We consider 10 crystals that contain tungsten. Their Poisson's ratio and Debye temperature, given in the table, are results of MACE-MPA-0 calculations carried out in MACE 0.3.16. Unlike the other columns, the mean atomic mass is not calculated but obtained from the formula of each crystal.

| crystal | structure | Poisson's ratio | mean atomic mass (u) | elastic Debye temperature (K) |
|---|---|---|---|---|
| Ta2WB6 | R-3m | 0.206 | 68 | 610 |
| WMoSi4 | P4/nmm | 0.222 | 65 | 671 |
| VWB4 | Pmma | 0.237 | 46 | 738 |
| Zr2HfWS8 | C2/m | 0.252 | 67 | 260 |
| WMoSbAsP2 | Cm | 0.287 | 90 | 369 |
| AlGaW6 | Pm-3 | 0.295 | 150 | 390 |
| Co2W2BP | Pmn2_1 | 0.315 | 88 | 486 |
| Ta3W2N5 | Amm2 | 0.339 | 98 | 472 |
| Nb2WMo2 | I4/mmm | 0.357 | 112 | 364 |
| ZrWN | P3m1 | 0.398 | 96 | 271 |

A general tendency may be observed here: the higher the Poisson's ratio, the higher, as a rule, the mean atomic mass. The tendency does not hold in every case. Compare ZrWN and AlGaW6: the former has the higher Poisson's ratio (0.398 against 0.295), but its mean atomic mass is lower (96 u against 150 u). The tendency also fails for VWB4 compared with Ta2WB6. The Poisson's ratio of VWB4 is higher, 0.237 as opposed to 0.206, yet VWB4 has the lower mean atomic mass, 46 u as against 68 u.